The table lists the maximum shift of a host atom, outward shift of the neighbours and defect formation energy of 10 point defects in crystals that contain gallium, as calculated with SevenNet-l3i5 in SevenNet.

| crystal | crystal structure | defect | max. shift of a host atom (Å) | mean outward shift of neighbours (Å) | defect formation energy (eV) |
|---|---|---|---|---|---|
| Al3Ga2InP6 | P31m | In-on-Al antisite, cell of 36 atoms | 0.15 | 0.1 | 0.9 |
| Al3Ga2InN6 | P3m1 | Ga vacancy (site 2 of 2), cell of 35 atoms | 0.28 | 0.3 | 6.9 |
| Na2AlGaO4 | Pc | Ga vacancy, cell of 31 atoms | 0.29 | 0.2 | 9.6 |
| Al3GaSb4 | P-43m | Al vacancy, cell of 31 atoms | 0.24 | -0.2 | 1.2 |
| GaAlN2 | P3m1 | Al vacancy, cell of 35 atoms | 0.25 | 0.2 | 9.4 |
| Ga2SbAs | R3m | Sb-on-As antisite, cell of 28 atoms | 0.13 | 0.1 | 0.4 |
| AlGaO3 | C2/m | O vacancy (next to 2 Al and 1 Ga), cell of 29 atoms | 0.20 | -0.2 | 6.2 |
| AlGaAsP | Pmm2 | As-on-P antisite, cell of 32 atoms | 0.09 | 0.1 | 0.2 |
| Ga2AsN | R3m | Ga-on-As antisite, cell of 28 atoms | 0.13 | 0.0 | 1.0 |
| MgGaInO4 | R3m | Ga vacancy, cell of 27 atoms | 0.39 | 0.2 | 8.2 |

The largest maximum shift of a host atom in the table is found for the Ga vacancy in MgGaInO4 (0.39 Å), the smallest for the As-on-P antisite in AlGaAsP (0.09 Å). The maximum shift of a host atom is mostly larger where the defect formation energy is higher. This tendency is not followed by the Ga vacancy in Na2AlGaO4 and the Ga vacancy in MgGaInO4. Although the Ga vacancy in Na2AlGaO4 has the higher defect formation energy (9.6 eV against 8.2 eV), its maximum shift of a host atom is smaller (0.29 Å against 0.39 Å).